Sulfur-doped crystals and their distance to the site's neighbours, substitution energy, density of states near the Fermi level and change in volume per atom

So what's in the table: 10 sulfur-doped crystals, with distance to the site's neighbours, substitution energy, density of states near the Fermi level and change in volume per atom for each, worked out using r2SCAN in the unnamed plane-wave code.

| crystal | crystal structure | defect | mean distance to neighbours (Å) | substitution energy (eV) | DOS within 0.4 eV of the Fermi level (states/eV per atom) | change in volume (%) |
|---|---|---|---|---|---|---|
| AuSnSb | P2_13 | S-doped, cell of 24 atoms | 2.70 | -0.24 | 0.36 | -1.14 |
| Ti3Se4 | P6_3/m | S-doped, cell of 28 atoms | 2.46 | -0.43 | 0.60 | -0.70 |
| TaWMoP3 | P3m1 | S-doped, cell of 24 atoms | 2.50 | 0.48 | 0.42 | -0.10 |
| HfB2 | P6/mmm | S-doped, cell of 54 atoms | 1.99 | 5.25 | 0.17 | 1.16 |
| HfC | rock salt | S-doped, cell of 54 atoms | 2.47 | -0.85 | 0.13 | 1.41 |
| Ti6C5N | C2/m | S-doped, cell of 36 atoms | 2.33 | 0.13 | 0.23 | 2.71 |
| Hf8CN4 | R-3m | S-doped, cell of 26 atoms | 2.41 | 2.08 | 0.43 | 2.91 |
| Ba2IrO4 | I4/mmm | S-doped, cell of 35 atoms | 2.33 | 2.06 | 0.47 | 3.08 |
| LaCuO3 | R-3c | S-doped, cell of 40 atoms | 2.13 | 3.30 | 0.25 | 3.18 |
| IrO2 | P4_2/mnm | S-doped, cell of 24 atoms | 2.12 | 2.17 | 0.46 | 3.77 |

The range of density of states near the Fermi level runs from 0.13 states/eV per atom for S-doped HfC up to 0.60 states/eV per atom for S-doped Ti3Se4. If you try to line up change in volume per atom against density of states near the Fermi level here, no pattern really shows up. These are neutral defects, and any atom added or removed is exchanged with its pure element.